Below you'll find mean nearest-neighbour distance and density of 10 crystals of space group P-3m1, as calculated with PBE+D3(BJ) in the unnamed plane-wave code. Mean atomic mass in the table comes from the formula, not from the calculations.

```
crystal   mean nearest-neighbour distance (Å)  mean atomic mass (u)  density (g/cm³)
Bi2Te                                    3.11                181.85            9.019
Sn2Se3S                                  2.76                 84.40            5.944
Y2SeS2                                   2.60                 64.18            3.321
Zr3HfS8                                  2.55                 59.05            4.502
ZrWS4                                    2.48                 67.22            5.760
Pt3Se4S2                                 2.48                107.25            9.396
TaWS4                                    2.44                 82.17            7.532
V2Se3S                                   2.43                 61.81            5.537
VMoS4                                    2.37                 45.86            4.514
AlB2N3                                   1.59                 15.10            2.315
```

- By and large, the mean atomic mass is higher for crystals whose mean nearest-neighbour distance is larger.
- Against the tendency, Zr3HfS8 and TaWS4 stand the other way round in mean atomic mass: Zr3HfS8 has the larger mean nearest-neighbour distance (2.55 Å vs. 2.44 Å), but a mean atomic mass of 59.05 u, which is lower than 82.17 u.
- Y2SeS2 and Pt3Se4S2 break the pattern as well. The mean nearest-neighbour distance of Y2SeS2 is larger, at 2.60 Å compared with 2.48 Å, but its mean atomic mass (64.18 u) is lower than that of Pt3Se4S2 (107.25 u).
- Of all entries, Bi2Te shows the largest mean nearest-neighbour distance, 3.11 Å, and AlB2N3 the smallest, 1.59 Å.